The following table gives maximum shift of a host atom and defect formation energy for 11 oxygen interstitials in crystals that contain oxygen. These are calculated values, obtained with the unnamed plane-wave code at the LDA level.

```
crystal,crystal structure,defect,max. shift of a host atom (Å),defect formation energy (eV)
K2TaNbO6,P4/mmm,"O interstitial, cell of 31 atoms",0.313,4.4
SiO2,P3_221,"O interstitial, cell of 28 atoms",0.891,1.8
ZnBe5O6,Cm,"O interstitial, cell of 37 atoms",0.658,1.8
Li2SiO3,Cmc2_1,"O interstitial, cell of 49 atoms",0.708,1.6
BaTiO3,Amm2,"O interstitial, +2.4% biaxial strain in the (001) plane, cell of 31 atoms",0.625,1.4
LiNbO2,P6_3/mmc,"O interstitial, cell of 33 atoms",0.217,1.3
CoO,R-3m,"O interstitial, cell of 29 atoms",0.701,0.7
Ba2IrO4,I4/mmm,"O interstitial, cell of 36 atoms",0.309,0.6
TiVO4,Cmmm,"O interstitial, cell of 25 atoms",0.434,0.5
YInCdO4,R3m,"O interstitial, cell of 29 atoms",1.826,0.1
Ti2NbVO8,Cmm2,"O interstitial, cell of 25 atoms",0.444,-0.6
```

Of the crystals listed, the O interstitial in K2TaNbO6 has the highest defect formation energy (4.4 eV) and the O interstitial in Ti2NbVO8 the lowest (-0.6 eV). The defect formation energy and the maximum shift of a host atom do not appear to be related in any consistent way here. The defects carry no charge, and the energies quoted assume atoms are exchanged with the pure elements.